For 10 crystals of space group Pm that contain selenium we have calculated the band gaps with r2SCAN, using the unnamed plane-wave code, and the results are collected in the following table. Before these calculations were made, the crystal structures had been relaxed with a different method, PBEsol. The column for the mean atomic mass requires no calculation, as it is given by the formula of each crystal.

| crystal | band gap (eV) | mean atomic mass (u) |
|---|---|---|
| Bi4Te3Se3 | 0.89 | 145.56 |
| Ta3NbSe10 | 0.71 | 101.82 |
| Sn2Pb6Te2Se5S | 0.42 | 135.17 |
| Ga4Te3Se3 | 0.28 | 89.86 |
| Sn2Pb6Te3Se5 | 0.25 | 141.14 |
| Ge5SnSe6 | 0.19 | 79.64 |
| Sn2Pb6Se5S3 | 0.17 | 123.23 |
| AlAgSe2 | 0.00 | 73.20 |
| Sc4Te3Se3 | 0.00 | 79.95 |
| TaVSe5 | 0.00 | 89.54 |

We can see a general tendency here: where the band gap is larger, the mean atomic mass is mostly higher as well. Looking closely, Ta3NbSe10 and Sn2Pb6Te3Se5 do not fit the pattern. The band gap is 0.71 eV for Ta3NbSe10 and 0.25 eV for Sn2Pb6Te3Se5, while the mean atomic mass is 101.82 u for Ta3NbSe10 and 141.14 u for Sn2Pb6Te3Se5, so the mean atomic mass of Ta3NbSe10 is lower. The crystals Ga4Te3Se3 and Sn2Pb6Se5S3 also go against the tendency. With 0.28 eV against 0.17 eV, Ga4Te3Se3 has the larger band gap of the two, but its mean atomic mass (89.86 u) is lower than the 123.23 u of Sn2Pb6Se5S3.